# Computed formation energy and mean nearest-neighbour distance of crystals that contain indium

This table gives the formation energy and mean nearest-neighbour distance of 14 crystals that contain indium. The values are results of calculations with PBEsol in Quantum ESPRESSO.

| crystal | structure | formation energy (eV/atom) | mean nearest-neighbour distance (Å) |
|---|---|---|---|
| Al3InO6 | C2/m | -2.6225 | 1.8348 |
| AlGaIn2N4 | P-4m2 | -0.4873 | 1.9934 |
| AlGa2InPN3 | Cm | -0.3922 | 2.0205 |
| ScGaIn2N4 | P3m1 | -0.5634 | 2.0507 |
| Al4GaInP6 | P3m1 | -0.4720 | 2.3728 |
| Ga2InSbP2 | Imm2 | -0.2041 | 2.4355 |
| AlGaIn2As4 | Cm | -0.2575 | 2.4985 |
| InNiAu | P3m1 | -0.0654 | 2.5743 |
| GaInSe3 | P6_3/mmc | -0.3673 | 2.5784 |
| In4SbAs3 | P3m1 | -0.1404 | 2.6589 |
| AlIn5Pd3 | P3m1 | -0.4243 | 2.6875 |
| In6Se7 | P2_1/m | -0.4763 | 2.7178 |
| LaInPt | P-62m | -0.9727 | 2.9255 |
| Y2In | P6_3/mmc | -0.4323 | 3.1581 |

Of all entries, InNiAu has the highest formation energy (-0.0654 eV/atom). At the other end stands Al3InO6, with -2.6225 eV/atom. No clear connection between the mean nearest-neighbour distance and the formation energy can be seen here.